**A table of minimum direct gaps for crystals that contain zinc**

Using HSE06 in PySCF, we calculated the minimum direct gaps of 9 crystals that contain zinc, and the results are listed below. Before these calculations, the crystal structures were relaxed with r2SCAN. The column for mean atomic mass is taken from the formula of each crystal, not from the calculations.

| crystal | minimum direct gap (eV) | mean atomic mass (u) |
|---|---|---|
| Ca3ZnO4 (Pm-3m) | 2.4 | 31.2 |
| ZnSe (zinc blende) | 2.1 | 72.2 |
| ZnCu2GeS4 (I-42m) | 1.3 | 49.2 |
| Zn3HgTe4 (P3m1) | 1.1 | 113.4 |
| Zn2Hg2SeS3 (P3m1) | 0.9 | 88.4 |
| ZnHg2S3 (P3m1) | 0.7 | 93.8 |
| HgZnTe2 (P6_3mc) | 0.5 | 130.3 |
| ZnHgSe2 (P6_3mc) | 0.4 | 106.0 |
| ZnHg2Te3 (P3m1) | 0.3 | 141.6 |

The largest minimum direct gap in the table belongs to Ca3ZnO4 (2.4 eV). The smallest minimum direct gap belongs to ZnHg2Te3 (0.3 eV). Crystals with a higher mean atomic mass tend to have a smaller minimum direct gap, though there are exceptions. Exceptions exist. For Zn3HgTe4, the mean atomic mass is 113.4 u and the minimum direct gap 1.1 eV, for ZnHg2S3 they are 93.8 u and 0.7 eV, so the mean atomic mass of Zn3HgTe4 is higher while its minimum direct gap is larger. On average, the minimum direct gap is 0.7 eV for the 6 crystals that contain mercury, and 1.9 eV for the others.